### Table of outward shift of the neighbours and maximum shift of a host atom for point defects in crystals that contain silver

We now look at 7 point defects in crystals that contain silver. Their outward shift of the neighbours and maximum shift of a host atom, as given below, come from PET-OMat-S calculations carried out in UPET 0.3.1.

```
crystal     crystal structure                                                                   defect  mean outward shift of neighbours (Å)  max. shift of a host atom (Å)
TaAgS3                   Cmcm                               S vacancy (10-fold site), cell of 29 atoms                                 -0.19                          1.343
BaTiAg2S4                I222                                             Ba vacancy, cell of 31 atoms                                  0.09                          0.327
In2Ag                  I4/mcm                                             In vacancy, cell of 23 atoms                                  0.13                          0.268
In2CuAgS4                 I-4                               In vacancy (site 1 of 2), cell of 31 atoms                                 -0.08                          0.202
ZnAgPt2                P4/mmm                                      Zn-on-Pt antisite, cell of 32 atoms                                 -0.01                          0.105
AgSn2                fluorite                                             Sn vacancy, cell of 23 atoms                                  0.04                          0.098
Ti2Ag2SiGe             Pmn2_1  Ti-on-Ag antisite (next to 2 Ag, 3 Ge, 1 Si and 6 Ti), cell of 24 atoms                                 -0.03                          0.076
```

In this table, the maximum shift of a host atom and the outward shift of the neighbours show no clear relation to each other. The mean outward shift of the neighbours is -0.06 Å among the 3 crystals that contain sulfur and 0.03 Å among the rest. For the outward shift of the neighbours, the two extremes are the In vacancy in In2Ag, at 0.13 Å, and the S vacancy in TaAgS3, at -0.19 Å.